This table gathers calculated formation energy, maximum zone-centre phonon frequency without LO shift, mean nearest-neighbour distance and minimum optical phonon frequency for 15 crystals of three elements. The calculations were done in SevenNet with SevenNet-0.

```json
[
  {"crystal": "AlBP2 (P-4m2)", "formation energy (eV/atom)": -0.3016, "max. phonon at Γ, no LO shift (cm⁻¹)": 600, "mean nearest-neighbour distance (Å)": 2.1098, "min. optical phonon at Γ (cm⁻¹)": 196.6},
  {"crystal": "HfTiC (R3m)", "formation energy (eV/atom)": -0.6746, "max. phonon at Γ, no LO shift (cm⁻¹)": 542, "mean nearest-neighbour distance (Å)": 2.1779, "min. optical phonon at Γ (cm⁻¹)": 186.1},
  {"crystal": "ZrGeO4 (P2_12_12)", "formation energy (eV/atom)": -2.4209, "max. phonon at Γ, no LO shift (cm⁻¹)": 727, "mean nearest-neighbour distance (Å)": 1.9432, "min. optical phonon at Γ (cm⁻¹)": 128.0},
  {"crystal": "TaAl2Ru (I-4m2)", "formation energy (eV/atom)": -0.4766, "max. phonon at Γ, no LO shift (cm⁻¹)": 298, "mean nearest-neighbour distance (Å)": 2.7819, "min. optical phonon at Γ (cm⁻¹)": 100.0},
  {"crystal": "CuPd2Sn (Heusler)", "formation energy (eV/atom)": -0.3916, "max. phonon at Γ, no LO shift (cm⁻¹)": 133, "mean nearest-neighbour distance (Å)": 2.7388, "min. optical phonon at Γ (cm⁻¹)": 77.0},
  {"crystal": "TaW2Mo (P4/mmm)", "formation energy (eV/atom)": -0.1721, "max. phonon at Γ, no LO shift (cm⁻¹)": 176, "mean nearest-neighbour distance (Å)": 2.7771, "min. optical phonon at Γ (cm⁻¹)": 68.1},
  {"crystal": "Y2Al8Co (P4/mmm)", "formation energy (eV/atom)": -0.4678, "max. phonon at Γ, no LO shift (cm⁻¹)": 318, "mean nearest-neighbour distance (Å)": 2.7433, "min. optical phonon at Γ (cm⁻¹)": 66.5},
  {"crystal": "Fe4Ni5Pt (P2/m)", "formation energy (eV/atom)": -0.0216, "max. phonon at Γ, no LO shift (cm⁻¹)": 277, "mean nearest-neighbour distance (Å)": 2.4741, "min. optical phonon at Γ (cm⁻¹)": 60.5},
  {"crystal": "Ce2ZrS6 (P-3m1)", "formation energy (eV/atom)": -1.6402, "max. phonon at Γ, no LO shift (cm⁻¹)": 263, "mean nearest-neighbour distance (Å)": 2.7330, "min. optical phonon at Γ (cm⁻¹)": 57.3},
  {"crystal": "ZrHf5C2 (C2)", "formation energy (eV/atom)": -0.5255, "max. phonon at Γ, no LO shift (cm⁻¹)": 621, "mean nearest-neighbour distance (Å)": 2.2713, "min. optical phonon at Γ (cm⁻¹)": 51.8},
  {"crystal": "BaSrAl8 (Cmmm)", "formation energy (eV/atom)": -0.2522, "max. phonon at Γ, no LO shift (cm⁻¹)": 295, "mean nearest-neighbour distance (Å)": 2.8385, "min. optical phonon at Γ (cm⁻¹)": 35.5},
  {"crystal": "Ni2CuSn (R3m)", "formation energy (eV/atom)": -0.1070, "max. phonon at Γ, no LO shift (cm⁻¹)": 192, "mean nearest-neighbour distance (Å)": 2.5752, "min. optical phonon at Γ (cm⁻¹)": -25.6},
  {"crystal": "La3NbO7 (Cmmm)", "formation energy (eV/atom)": -3.3012, "max. phonon at Γ, no LO shift (cm⁻¹)": 637, "mean nearest-neighbour distance (Å)": 2.1831, "min. optical phonon at Γ (cm⁻¹)": -72.8},
  {"crystal": "TiSiO4 (P2)", "formation energy (eV/atom)": -2.9175, "max. phonon at Γ, no LO shift (cm⁻¹)": 1128, "mean nearest-neighbour distance (Å)": 1.6995, "min. optical phonon at Γ (cm⁻¹)": -97.7},
  {"crystal": "Ge6SeS5 (C2/m)", "formation energy (eV/atom)": -0.1540, "max. phonon at Γ, no LO shift (cm⁻¹)": 176, "mean nearest-neighbour distance (Å)": 2.5937, "min. optical phonon at Γ (cm⁻¹)": -184.5}
]
```

Sorting by maximum zone-centre phonon frequency without LO shift leaves the minimum optical phonon frequency without a clear pattern. The highest minimum optical phonon frequency belongs to AlBP2 (196.6 cm⁻¹). The lowest minimum optical phonon frequency belongs to Ge6SeS5 (−184.5 cm⁻¹). In the table, a negative phonon frequency stands for an imaginary one. An imaginary frequency means that the structure is not stable in this form.